### Band gap, density and mean nearest-neighbour distance of crystals of space group P4mm

Listed here are 6 crystals of space group P4mm together with their band gap, density and mean nearest-neighbour distance. The calculations used r2SCAN+rVV10 as implemented in the unnamed plane-wave code.

| crystal | band gap (eV) | density (g/cm³) | mean nearest-neighbour distance (Å) |
|---|---|---|---|
| Al6Ni2PtRh3 | 0.000 | 8.43 | 2.54 |
| ZrHfSi2SeS | 0.000 | 6.86 | 2.63 |
| CdSnSe2 | 0.000 | 5.94 | 2.74 |
| Ba2GeSnF8 | 3.933 | 5.31 | 2.27 |
| Sr2GeSnF8 | 4.085 | 4.87 | 2.20 |
| Ca2GeSnF8 | 4.129 | 4.27 | 2.16 |

On the whole, band gap runs against mean nearest-neighbour distance: where the mean nearest-neighbour distance is larger, the band gap tends to be smaller. The band gap decreases step by step along Ca2GeSnF8 4.129 eV, Sr2GeSnF8 4.085 eV, Ba2GeSnF8 3.933 eV, in which a single element moves down its group.